### Calculated density, band gap and volume per atom of crystals of space group R3m that contain oxygen

We calculated the density, band gap and volume per atom for 13 crystals of space group R3m that contain oxygen with PBE in the unnamed code, and the results are listed below. The mean atomic mass only depends on which atoms are in the formula, so it is not part of the calculated results.

| crystal | mean atomic mass (u) | density (g/cm³) | band gap (eV) | volume per atom (Å³) |
|---|---|---|---|---|
| CsZnSbO3 | 61.34 | 4.5 | 1.93 | 22.9 |
| Zn3In4O | 83.93 | 6.6 | 0.00 | 21.2 |
| HfSiO4 | 45.10 | 3.6 | 3.38 | 20.8 |
| In3BiO3 | 85.92 | 6.9 | 0.37 | 20.7 |
| SrO | 51.81 | 4.9 | 3.33 | 17.5 |
| Al3BiO3 | 48.27 | 5.3 | 0.72 | 15.1 |
| H3ClO | 10.89 | 1.3 | 5.48 | 14.2 |
| CaO | 28.04 | 3.3 | 3.70 | 14.2 |
| CeO2 | 57.37 | 7.0 | 1.91 | 13.6 |
| GaO2 | 33.91 | 4.2 | 0.48 | 13.5 |
| InGaZnO4 | 44.85 | 6.1 | 1.11 | 12.1 |
| Hf4O7 | 75.09 | 10.3 | 0.90 | 12.1 |
| AlZnInO4 | 38.74 | 5.5 | 1.76 | 11.6 |

As a general tendency, the band gap is smaller where the density is higher. Here is one case that does not fit: the density is 7.0 g/cm³ for CeO2 and 4.2 g/cm³ for GaO2, while the band gap is 1.91 eV for CeO2 and 0.48 eV for GaO2, so CeO2 has the larger band gap of the two. A further exception shows up when we compare Hf4O7 with Zn3In4O. Even though Hf4O7 has the higher density of the two (10.3 g/cm³ versus 6.6 g/cm³), the band gap of Hf4O7 is larger, with 0.90 eV while Zn3In4O reaches 0.00 eV.

One thing to know about PBE: it usually overestimates volumes slightly, and so it underestimates densities slightly.